Minimum optical phonon frequency and shear modulus of crystals of space group P3m1

Calculations with PET-OMAD-S in UPET 0.3.1 give the minimum optical phonon frequency and shear modulus of the 7 crystals of space group P3m1 shown in the table. The mean atomic mass is not a result of the calculations. It follows directly from the chemical formula.

```
crystal     mean atomic mass (u)  min. optical phonon at Γ (cm⁻¹)  shear modulus (GPa)
CdCu3Se2S2                  65.6                            30.13                 11.5
InB2Sb3                     83.6                            35.42                 16.8
Ga2InAs3                    79.8                            39.48                 30.5
HfTa2SiC4                   77.1                            51.98                 62.3
Ta2V3MoC6                   56.9                            68.22                167.9
ScCuS2                      43.2                           111.84                 40.0
Zr2TaC2N                    66.9                           111.88                151.3
```

- The shear modulus and the minimum optical phonon frequency tend to rise together: where the shear modulus is higher, the minimum optical phonon frequency is usually higher too.
- The trend does not hold for every pair. HfTa2SiC4 has the higher shear modulus (62.3 GPa against 40.0 GPa), yet its minimum optical phonon frequency is lower than that of ScCuS2 (51.98 cm⁻¹ against 111.84 cm⁻¹).
- Averaged over the 3 crystals that contain tantalum, the shear modulus is 127.2 GPa, compared with 24.7 GPa for the remaining crystals.
- The highest shear modulus in the table belongs to Ta2V3MoC6, with 167.9 GPa. The lowest belongs to CdCu3Se2S2, with 11.5 GPa.